Films that contain oxygen: surface energy, ionisation energy and minimum direct gap

This table holds calculated surface energy, ionisation energy and minimum direct gap for 13 films that contain oxygen. The method is PBEsol, and the program is GPAW.

```json
[
  {"crystal": "AlCoO3(11-20)", "crystal structure": "R-3", "film": "9.6 Å", "surface energy (J/m²)": 2.18, "ionisation energy (eV)": 5.93, "minimum direct gap (eV)": 0.2},
  {"crystal": "MgAs2O6(100)", "crystal structure": "P4_2/mnm", "film": "4.5 Å", "surface energy (J/m²)": 0.60, "ionisation energy (eV)": 8.40, "minimum direct gap (eV)": 2.6},
  {"crystal": "CaV2O6(110)", "crystal structure": "C2/m", "film": "10.3 Å", "surface energy (J/m²)": 0.51, "ionisation energy (eV)": 7.39, "minimum direct gap (eV)": 2.6},
  {"crystal": "LuPO4(110)", "crystal structure": "I4_1/amd", "film": "4.8 Å", "surface energy (J/m²)": 0.97, "ionisation energy (eV)": 7.52, "minimum direct gap (eV)": 4.4},
  {"crystal": "Y2TeO6(10-11)", "crystal structure": "R-3", "film": "9.8 Å", "surface energy (J/m²)": 0.77, "ionisation energy (eV)": 6.01, "minimum direct gap (eV)": 2.9},
  {"crystal": "KBrO4(001)", "crystal structure": "I4_1/a", "film": "9.8 Å", "surface energy (J/m²)": 0.11, "ionisation energy (eV)": 7.61, "minimum direct gap (eV)": 3.2},
  {"crystal": "MgO(110)", "crystal structure": "rock salt", "film": "6.0 Å", "surface energy (J/m²)": 2.29, "ionisation energy (eV)": 4.75, "minimum direct gap (eV)": 2.0},
  {"crystal": "CO2(0001)", "crystal structure": "P3_221", "film": "6.1 Å", "surface energy (J/m²)": -0.78, "ionisation energy (eV)": 9.18, "minimum direct gap (eV)": 5.3},
  {"crystal": "ZrO2(001)", "crystal structure": "rutile", "film": "6.5 Å", "surface energy (J/m²)": 1.51, "ionisation energy (eV)": 6.51, "minimum direct gap (eV)": 4.1},
  {"crystal": "GeO2(100)", "crystal structure": "P4_12_12", "film": "7.5 Å", "surface energy (J/m²)": 0.39, "ionisation energy (eV)": 7.55, "minimum direct gap (eV)": 2.7},
  {"crystal": "SrZrO3(100)", "crystal structure": "Pnma", "film": "8.7 Å", "surface energy (J/m²)": 1.26, "ionisation energy (eV)": 5.92, "minimum direct gap (eV)": 3.6},
  {"crystal": "Nb2O5(100)", "crystal structure": "C2/m", "film": "12.9 Å", "surface energy (J/m²)": 0.77, "ionisation energy (eV)": 5.84, "minimum direct gap (eV)": 2.3},
  {"crystal": "HgSO4(100)", "crystal structure": "Pmn2_1", "film": "6.6 Å", "surface energy (J/m²)": 0.31, "ionisation energy (eV)": 7.52, "minimum direct gap (eV)": 2.3}
]
```

Of all entries, CO2(0001) has the highest ionisation energy (9.18 eV) and MgO(110) the lowest (4.75 eV). By and large, the crystals with the higher ionisation energy are those with the lower surface energy. Compare ZrO2(001) with Nb2O5(100). With 6.51 eV, ZrO2(001) has the higher ionisation energy (against 5.84 eV), yet its surface energy of 1.51 J/m² is higher than the 0.77 J/m² of Nb2O5(100). AlCoO3(11-20) and Nb2O5(100) have nearly the same ionisation energy (5.93 eV and 5.84 eV) but clearly different surface energies (2.18 J/m² and 0.77 J/m²).